The table lists the lattice parameter a, density of states near the Fermi level and density of 6 crystals of space group R-3m that contain gallium, all calculated with optB88-vdW in VASP.

| crystal | a (Å) | DOS within 0.2 eV of the Fermi level (states/eV per atom) | density (g/cm³) |
|---|---|---|---|
| Li3Ga2 | 4.367 | 0.20 | 3.508 |
| ScGaAs2 | 3.829 | 0.47 | 5.354 |
| GaBiN2 | 3.334 | 0.07 | 9.544 |
| ScGaP2 | 3.711 | 0.31 | 4.012 |
| ScGaSb2 | 3.997 | 0.66 | 5.844 |
| GaIr | 2.896 | 0.66 | 14.704 |

The table shows a tendency for the density to decrease as the lattice parameter a increases. One exception involves ScGaSb2 and ScGaP2. Although ScGaSb2 has the larger lattice parameter a, with 3.997 Å against 3.711 Å, its density of 5.844 g/cm³ is higher than that of ScGaP2, 4.012 g/cm³. The lattice parameter a ranges from 2.896 Å for GaIr to 4.367 Å for Li3Ga2. The lattice parameter a climbs step by step as one element descends its group: ScGaP2 3.711 Å, ScGaAs2 3.829 Å, ScGaSb2 3.997 Å.